Below you will find 6 crystals of space group C2/m. Their band gap and effective electron mass were computed with LDA in SIESTA 5.4.2. All structures used here were first relaxed with PBE+D3(BJ). The mean atomic mass in the table is not a calculated result. It follows directly from the formula.

| crystal | mean atomic mass (u) | band gap (eV) | electron mass (mₑ) |
|---|---|---|---|
| MgZnCl4 | 38.6 | 4.61 | 0.4 |
| Ga3SeS2 | 58.7 | 1.07 | 0.1 |
| AlAuCl4 | 61.0 | 1.53 | 0.5 |
| GaAuCl4 | 68.1 | 0.95 | 0.5 |
| ZrPtS4 | 69.1 | 0.62 | 0.9 |
| InAuCl4 | 75.6 | 0.83 | 0.5 |

The largest effective electron mass in the table belongs to ZrPtS4 (0.9 mₑ). The smallest effective electron mass belongs to Ga3SeS2 (0.1 mₑ). On the whole, a larger effective electron mass goes with a higher mean atomic mass in this table. Expect some exceptions. Compare MgZnCl4 with Ga3SeS2: MgZnCl4 has a larger effective electron mass (0.4 mₑ versus 0.1 mₑ), and still its mean atomic mass of 38.6 u is lower than the 58.7 u of Ga3SeS2.